Table of maximum atomic spin moment and density of states near the Fermi level for films that contain nickel

SIESTA 5.4.2 was used with vdW-DF-cx to calculate maximum atomic spin moment and density of states near the Fermi level. The calculations cover 8 films that contain nickel. The table below gives the results. The crystal structures were relaxed beforehand with PBE.

| crystal | crystal structure | film | max. spin moment of an atom (μB) | DOS within 0.2 eV of the Fermi level (states/eV per atom) |
|---|---|---|---|---|
| NiO(001) | rock salt | 6.3 Å | 1.262 | 0.96 |
| FeNi(11-20) | WC type | 8.8 Å | 3.110 | 1.03 |
| NiPd(100) | Pmmn | 8.1 Å | 0.929 | 1.83 |
| CoNiPt(010) | Imm2 | 9.1 Å | 1.949 | 1.34 |
| Ni3Pt2(001) | C2/m | 8.4 Å | 0.829 | 1.71 |
| Fe3Ni2(001) | Immm | 13.3 Å | 2.614 | 0.94 |
| NiPt(11-20) | WC type | 8.2 Å | 0.874 | 1.70 |
| Ni2Pd(11-20) | P-3m1 | 5.3 Å | 0.862 | 2.00 |

Crystals with a larger maximum atomic spin moment mostly have a lower density of states near the Fermi level. The tendency does not hold for every pair. For FeNi(11-20), the maximum atomic spin moment is larger than for NiO(001) (3.110 μB and 1.262 μB), but the density of states near the Fermi level is higher (1.03 states/eV per atom and 0.96 states/eV per atom). The density of states near the Fermi level ranges from 0.94 states/eV per atom for Fe3Ni2(001) to 2.00 states/eV per atom for Ni2Pd(11-20).